Below are the density of states near the Fermi level and Fermi velocity of 12 crystals of three elements, as calculated using WC in GPAW 26.7.0. The crystal structures were relaxed beforehand with r2SCAN. Unlike the other columns, the mean atomic mass is fixed by the formula and not calculated.

| crystal | structure | DOS within 0.2 eV of the Fermi level (states/eV per atom) | mean Fermi velocity (×10⁵ m/s) | mean atomic mass (u) |
|---|---|---|---|---|
| Ga2PN | P-3m1 | 0.327 | 9.08 | 46.1 |
| MnRhSb | half-Heusler | 0.669 | 4.27 | 93.2 |
| In2TeSe | R-3m | 0.492 | 7.96 | 109.1 |
| NbCo2Ir | Heusler | 2.221 | 1.70 | 100.7 |
| LiPd2Ge | Heusler | 0.453 | 7.08 | 73.1 |
| SrGaCu2 | R-3m | 0.480 | 6.31 | 71.1 |
| TiVN2 | R-3m | 0.556 | 4.63 | 31.7 |
| HfTaCu2 | P-6m2 | 0.815 | 2.95 | 121.6 |
| Li2GaAu | F-43m | 0.282 | 10.87 | 70.1 |
| ScCuSn | half-Heusler | 0.174 | 3.89 | 75.7 |
| Zr2CN | R-3m | 0.257 | 8.04 | 52.1 |
| NaNiO2 | C2/m | 0.160 | 1.35 | 28.4 |

Li2GaAu shows the highest Fermi velocity in the table, at 10.87 ×10⁵ m/s, whilst NaNiO2 shows the lowest, at 1.35 ×10⁵ m/s. No clear trend links Fermi velocity with density of states near the Fermi level across these crystals. For the 3 entries that contain gallium, the mean Fermi velocity is 8.75 ×10⁵ m/s. The remaining entries have a mean of 4.65 ×10⁵ m/s.